Calculated transverse speed of sound, mean nearest-neighbour distance, elastic constant C11 and formation energy of crystals that contain indium

Listed below are the transverse speed of sound, mean nearest-neighbour distance, elastic constant C11 and formation energy of 17 crystals that contain indium. All values were obtained from calculations with PET-MAD-S 1.6 in UPET 0.3.1. Whether each of these crystals can actually be made is not established by such calculations. Some are known only on paper.

\begin{tabular}{lrrrr}
\hline
crystal & transverse speed of sound (km/s) & mean nearest-neighbour distance (Å) & C11 (GPa) & formation energy (eV/atom) \\
\hline
InF3 (ReO3 type) & 3.0 & 2.0660 & 245.4 & -2.7973 \\
Al2Ga3InP3N3 (P31m) & 3.8 & 2.0743 & 202.5 & -0.5447 \\
ScInN2 (R3m) & 3.1 & 2.1195 & 223.3 & -0.9864 \\
InN (wurtzite) & 2.8 & 2.1592 & 220.6 & -0.1273 \\
Ga3InSb2N2 (R3m) & 1.9 & 2.2511 & 89.0 & 0.1070 \\
YScInN3 (I4mm) & 4.2 & 2.2570 & 344.0 & -1.3520 \\
YInN2 (R-3m) & 3.4 & 2.3745 & 334.8 & -1.0050 \\
GaInAs2 (P-4m2) & 2.4 & 2.5196 & 105.9 & -0.3907 \\
GaIn6Sb2As5 (R3m) & 2.1 & 2.6297 & 86.3 & -0.3099 \\
InCu2Au (P-3m1) & 1.5 & 2.6728 & 111.6 & 0.1171 \\
InCu2Pd2SnBi2 (P3m1) & 1.6 & 2.6739 & 108.7 & -0.1697 \\
Ga3InSb4 (P3m1) & 2.2 & 2.6785 & 85.2 & -0.2085 \\
In2Pt (antifluorite) & 1.4 & 2.7746 & 119.1 & -0.6077 \\
In4CuAg (I422) & 1.3 & 2.8422 & 84.7 & -0.0076 \\
InAuSn2 (P-3m1) & 1.3 & 2.8844 & 76.6 & -0.0479 \\
In2SbP (P4/mmm) & 2.3 & 2.9070 & 108.8 & 0.0200 \\
Na2InBr2Cl (P3m1) & 1.7 & 2.9710 & 33.7 & -1.5748 \\
\hline
\end{tabular}

A higher transverse speed of sound tends to go with a higher elastic constant C11 in this table. Ga3InSb4 and In2Pt run against this tendency. Although Ga3InSb4 has the higher transverse speed of sound (2.2 km/s, compared with 1.4 km/s for In2Pt), its elastic constant C11 of 85.2 GPa is lower than the 119.1 GPa of In2Pt. Averaged over the 6 crystals that contain nitrogen, the transverse speed of sound is 3.2 km/s, and averaged over the others, 1.9 km/s.